This table holds calculated values of band gaps for 11 crystals that contain lead. The calculations used AM05 and were run in VASP 6.6.1. All crystals entered the calculations in structures previously relaxed with PBE. The mean atomic mass listed here is derived from the formula rather than calculated.

| crystal | structure | band gap (eV) | mean atomic mass (u) |
|---|---|---|---|
| Si6GeSn2PbC6 | Pm | 0.000 | 47 |
| GePbBiP | R3m | 0.000 | 130 |
| HfTi2Pb3O9 | P4/mmm | 1.594 | 69 |
| VPb2SbO6 | Amm2 | 1.429 | 68 |
| SiSnPbC | P3m1 | 0.000 | 92 |
| RuPbSe4 | Cmmm | 0.000 | 104 |
| TiCo6Si3Pb3 | P3m1 | 0.000 | 85 |
| Pb4Te2SeS | Pmmm | 0.176 | 149 |
| Pb4Te2SeS | Fmmm | 0.427 | 149 |
| Ba2HfPbO6 | P4/mmm | 0.213 | 76 |
| Pb4TeS3 | C2/m | 0.569 | 132 |

Among the 3 crystals that contain oxygen, the band gap averages 1.079 eV. Outside this group the average is 0.146 eV. Across the table, the band gap and the mean atomic mass vary without a clear connection.